The table covers 13 films with (110) faces. For each one it lists the minimum direct gap, electron affinity and ionisation energy, as calculated in SIESTA with PBEsol. Keep in mind that the structures were not relaxed with the same method: the relaxation was done with PBE.

| crystal | crystal structure | film | minimum direct gap (eV) | electron affinity (eV) | ionisation energy (eV) |
|---|---|---|---|---|---|
| TiC(110) | zinc blende | 6.7 Å | 0.55 | 3.1 | 3.4 |
| MgGeP2(110) | I-42d | 6.2 Å | 0.52 | 4.6 | 5.1 |
| SiO2(110) | C222_1 | 4.4 Å | 5.43 | 3.0 | 8.4 |
| In2Si2O7(110) | C2/m | 5.2 Å | 1.82 | 5.4 | 7.1 |
| RuOsAs4(110) | P2/m | 5.3 Å | 0.47 | 4.4 | 4.6 |
| GaInN2(110) | I-42d | 6.8 Å | 1.12 | 4.5 | 5.4 |
| AlCuS2(110) | I-42d | 3.8 Å | 2.94 | 3.1 | 5.9 |
| TlAs(110) | zinc blende | 9.0 Å | 0.32 | 4.3 | 4.7 |
| In2Ge2O7(110) | C2/m | 15.9 Å | 1.44 | 5.9 | 7.2 |
| GaAs(110) | zinc blende | 6.1 Å | 0.93 | 4.7 | 5.0 |
| CsNaAu2(110) | P4/mmm | 5.6 Å | 0.74 | 2.8 | 3.1 |
| GeSn(110) | zinc blende | 8.8 Å, H-capped | 0.61 | 3.9 | 4.5 |
| ScN(110) | rock salt | 9.6 Å | 0.73 | 2.8 | 3.2 |

If we sort the table by ionisation energy, SiO2(110) comes out on top with 8.4 eV and CsNaAu2(110) at the bottom with 3.1 eV. A larger minimum direct gap usually goes with a higher ionisation energy in this table. This is a tendency, and it has exceptions. A counterexample is CsNaAu2(110), which has a larger minimum direct gap than TlAs(110) (0.74 eV against 0.32 eV) and still an ionisation energy that is lower (3.1 eV against 4.7 eV). Look also at ScN(110) and MgGeP2(110). The minimum direct gap is larger for ScN(110), with 0.73 eV against 0.52 eV for MgGeP2(110). The ionisation energy of ScN(110), however, is lower: 3.2 eV for ScN(110) against 5.1 eV for MgGeP2(110). Averaged over the 3 crystals that contain oxygen, the ionisation energy is 7.6 eV, compared with 4.5 eV for the remaining ones.